Below you will find 15 crystals that contain magnesium with their Fermi velocity and density, all of them computed with vdW-DF-cx in SIESTA.

```
crystal                mean Fermi velocity (×10⁵ m/s)  density (g/cm³)
LiMg (R-3m)                                      9.04              1.2
LiMgAl (half-Heusler)                            9.01              1.5
MgSc (CsCl type)                                 3.18              2.5
MgB2 (P6/mmm)                                    8.28              2.6
LaMg3 (Fm-3m)                                    5.53              3.4
LiMgCd (half-Heusler)                            9.21              3.7
MgCuSeS (P3m1)                                   3.31              3.7
LiMgSb (half-Heusler)                            5.75              3.9
MgCuO2 (P4/mmm)                                  6.41              4.9
MgIn2 (I4/mmm)                                  11.11              5.8
LiMgPdSn (F-43m)                                 9.77              6.2
MgIn3 (Cu3Au type)                              12.65              6.2
LiMgAuSn (F-43m)                                 8.38              7.7
LiMgPtSn (F-43m)                                 9.68              8.4
MgIr2Ge (Heusler)                                3.08             13.9
```

The density does not follow the Fermi velocity in any obvious pattern here. MgIn3 has the highest Fermi velocity in the table, 12.65 ×10⁵ m/s, and MgIr2Ge the lowest, 3.08 ×10⁵ m/s. MgB2 and LiMgAuSn have nearly the same Fermi velocity (8.28 ×10⁵ m/s and 8.38 ×10⁵ m/s), but clearly different densities: 2.6 g/cm³ against 7.7 g/cm³.